This page gathers band gaps for 8 crystals that contain tantalum. None of these numbers are measured. They come from RPBE calculations run in GPAW 26.7.0. All structures used here were first relaxed with PBEsol. We list the mean atomic mass for reference. It is obtained from the formula alone. Measured band gaps are usually larger than those calculated with RPBE.

| crystal | mean atomic mass (u) | band gap (eV) |
|---|---|---|
| Ta2NbN3 (P-62m) | 82.8 | 0.00 |
| Ta3Ga2 (P4/mbm) | 136.5 | 0.00 |
| ScTaFeRu (P4mm) | 95.7 | 0.00 |
| TaV4Mo (F-43m) | 80.1 | 0.00 |
| Ta2O5 (I4/mmm) | 63.1 | 1.73 |
| LuTaO4 (P-4m2) | 70.0 | 2.06 |
| CsLiTa2O6 (P4/mmm) | 59.8 | 2.11 |
| TaNbO5 (Cm) | 50.6 | 2.14 |

The 4 crystals that contain oxygen have a mean band gap of 2.01 eV. For the others the mean is 0.00 eV. If you compare pairs of crystals, the one with the larger band gap mostly has the lower mean atomic mass. An example that breaks the pattern: LuTaO4 (band gap 2.06 eV, mean atomic mass 70.0 u) and Ta2O5 (band gap 1.73 eV, mean atomic mass 63.1 u). Although the band gap of LuTaO4 is larger, its mean atomic mass is higher.